## Computed density, volume per atom and density of states near the Fermi level for crystals of space group P4/mmm

Calculation setup: PBEsol, code GPAW. The table gives density, volume per atom and density of states near the Fermi level for 9 crystals of space group P4/mmm.

```json
[
  {"crystal": "Na3Ag2", "density (g/cm³)": 3.931, "volume per atom (Å³)": 24.055, "DOS within 0.2 eV of the Fermi level (states/eV per atom)": 0.29},
  {"crystal": "LaYGa2S6", "density (g/cm³)": 4.553, "volume per atom (Å³)": 20.410, "DOS within 0.2 eV of the Fermi level (states/eV per atom)": 0.23},
  {"crystal": "CsVO2", "density (g/cm³)": 5.419, "volume per atom (Å³)": 16.534, "DOS within 0.2 eV of the Fermi level (states/eV per atom)": 1.01},
  {"crystal": "Ti3Zn5", "density (g/cm³)": 6.731, "volume per atom (Å³)": 14.510, "DOS within 0.2 eV of the Fermi level (states/eV per atom)": 0.80},
  {"crystal": "Ti2CuIr", "density (g/cm³)": 10.246, "volume per atom (Å³)": 14.242, "DOS within 0.2 eV of the Fermi level (states/eV per atom)": 0.91},
  {"crystal": "Al3Cu2Ir", "density (g/cm³)": 8.438, "volume per atom (Å³)": 13.128, "DOS within 0.2 eV of the Fermi level (states/eV per atom)": 0.35},
  {"crystal": "Fe6PdPt", "density (g/cm³)": 10.568, "volume per atom (Å³)": 12.503, "DOS within 0.2 eV of the Fermi level (states/eV per atom)": 1.14},
  {"crystal": "AlCo2Cu", "density (g/cm³)": 7.765, "volume per atom (Å³)": 11.142, "DOS within 0.2 eV of the Fermi level (states/eV per atom)": 1.24},
  {"crystal": "NbCrN2", "density (g/cm³)": 7.453, "volume per atom (Å³)": 9.632, "DOS within 0.2 eV of the Fermi level (states/eV per atom)": 0.45}
]
```

As density goes up, volume per atom mostly goes down: entries with a higher density usually show a smaller volume per atom. Ti2CuIr goes against this: its density is higher than that of NbCrN2 (10.246 g/cm³ against 7.453 g/cm³), yet its volume per atom is larger (14.242 Å³ against 9.632 Å³). Ti2CuIr has the larger volume per atom but is still denser than NbCrN2, because its atoms are heavier on average: 87.88 u against 43.23 u. Density is mean atomic mass over volume per atom, and the mass difference outweighs the volume difference. Volume per atom ranges from 9.632 Å³ for NbCrN2 to 24.055 Å³ for Na3Ag2.